# Data brief: elastic constant C13, mean nearest-neighbour distance and minimum optical phonon frequency of crystals of space group P4/mmm

For 10 crystals of space group P4/mmm, the elastic constant C13, mean nearest-neighbour distance and minimum optical phonon frequency were calculated with MACE-MPA-0+D3(BJ) using MACE. The results are tabulated below.

\begin{tabular}{lrrr}
\hline
crystal & C13 (GPa) & mean nearest-neighbour distance (Å) & min. optical phonon at Γ (cm⁻¹) \\
\hline
BaSrTeO & 10.3 & 3.08 & -146.3 \\
BaSrSeO & 14.7 & 2.95 & -142.2 \\
BaSrSO & 19.6 & 2.86 & -162.4 \\
TiPbSeO2 & 30.1 & 2.27 & -317.4 \\
KLaHf2O6 & 107.8 & 2.21 & -56.9 \\
TaNbTl2O6 & 134.1 & 2.20 & -199.0 \\
NaLaHf2O6 & 111.5 & 2.20 & -66.1 \\
Ta2AgBiO7 & 30.5 & 2.11 & -169.7 \\
BaHfAl2O6 & 109.1 & 2.00 & -179.6 \\
HfAl2PbO6 & 108.0 & 1.99 & -184.5 \\
\hline
\end{tabular}

Crystals with a higher elastic constant C13 mostly had a smaller mean nearest-neighbour distance. TaNbTl2O6 (elastic constant C13 134.1 GPa, mean nearest-neighbour distance 2.20 Å) and HfAl2PbO6 (elastic constant C13 108.0 GPa, mean nearest-neighbour distance 1.99 Å) did not fit: the crystal with the higher elastic constant C13 had the larger mean nearest-neighbour distance. TaNbTl2O6 had the highest elastic constant C13, at 134.1 GPa, and BaSrTeO the lowest, at 10.3 GPa. The phonon frequencies were listed in the table, with imaginary frequencies given as negative values. Any such value showed that the structure was unstable in the form computed.